Below are 10 crystals that contain indium. Their elastic constant C33, Debye temperature and estimated Vickers hardness come from calculations with PET-MAD-S 1.6+D3(BJ) in UPET 0.3.1.

| crystal | C33 (GPa) | elastic Debye temperature (K) | estimated Vickers hardness (GPa) |
|---|---|---|---|
| GaInSb2 (P-4m2) | 68 | 215.5 | 3.6 |
| AlIn4Sb5 (R3m) | 87 | 207.8 | 3.3 |
| GaInAs2 (P-4m2) | 90 | 272.9 | 4.8 |
| In2SbP (R3m) | 102 | 226.4 | 3.6 |
| Ga3InSb4 (P3m1) | 104 | 234.0 | 4.1 |
| GaInP2 (P-4m2) | 111 | 345.8 | 6.0 |
| AlIn4As5 (R3m) | 114 | 249.7 | 4.1 |
| Al2InP2N (P3m1) | 219 | 411.1 | 5.9 |
| GaIn4N5 (R3m) | 286 | 397.3 | 8.7 |
| Al3GaIn2N6 (P31m) | 367 | 607.4 | 14.2 |

Al3GaIn2N6 has the highest elastic constant C33 in the table, at 367 GPa. GaInSb2 has the lowest elastic constant C33, at 68 GPa. The Debye temperature and the elastic constant C33 tend to rise together. A crystal with a higher Debye temperature usually has a higher elastic constant C33 too. GaInAs2 does not fit the trend when compared with Ga3InSb4. It has the higher Debye temperature of the two (272.9 K and 234.0 K). However, its elastic constant C33 is lower (90 GPa and 104 GPa). Taking only the 3 crystals that contain nitrogen, the mean elastic constant C33 is 291 GPa. Taking all the others, it is 97 GPa. We can follow one element down its group: GaInP2 111 GPa, GaInAs2 90 GPa, GaInSb2 68 GPa. The elastic constant C33 drops from each crystal to the next.